Below are the outward shift of the neighbours and maximum shift of a host atom of 9 point defects in crystals that contain lead. The values are results of PBEsol calculations carried out with GPAW.

| crystal | crystal structure | defect | mean outward shift of neighbours (Å) | max. shift of a host atom (Å) |
|---|---|---|---|---|
| Li2MgPb | Heusler | Pb vacancy, cell of 31 atoms | -0.1 | 0.12 |
| SnPb2Se3 | P-3m1 | Sn vacancy, cell of 23 atoms | 0.0 | 0.11 |
| LaPbB12 | P4/mmm | B vacancy (site 2 of 3), cell of 27 atoms | 0.0 | 0.33 |
| Sn2Pb2SeS3 | Cm | Pb vacancy (next to 5 S and 1 Se), cell of 31 atoms | 0.1 | 0.17 |
| CdPbTe2 | R-3m | Pb-on-Cd antisite, cell of 28 atoms | 0.1 | 0.15 |
| Pb2TeS | P4/mmm | Te-on-S antisite, cell of 32 atoms | 0.1 | 0.16 |
| SiGe2Pb | R3m | Pb-on-Si antisite, cell of 28 atoms | 0.2 | 0.26 |
| PbBi2Se4 | – | Bi vacancy, sheet, cell of 27 atoms | 0.3 | 1.02 |
| PbF2 | R-3m | Pb vacancy, −3% biaxial strain in the (111) plane, cell of 23 atoms | 0.4 | 0.41 |

The Pb vacancy in PbF2 has the largest outward shift of the neighbours (0.4 Å) and the Pb vacancy in Li2MgPb the smallest (-0.1 Å). Crystals with a larger outward shift of the neighbours mostly also have a larger maximum shift of a host atom. The trend is broken by the Pb-on-Cd antisite in CdPbTe2 and the B vacancy in LaPbB12. With 0.1 Å, the Pb-on-Cd antisite in CdPbTe2 has a larger outward shift of the neighbours than the B vacancy in LaPbB12 with 0.0 Å, but the maximum shift of a host atom of the Pb-on-Cd antisite in CdPbTe2 (0.15 Å) is smaller than that of the B vacancy in LaPbB12 (0.33 Å).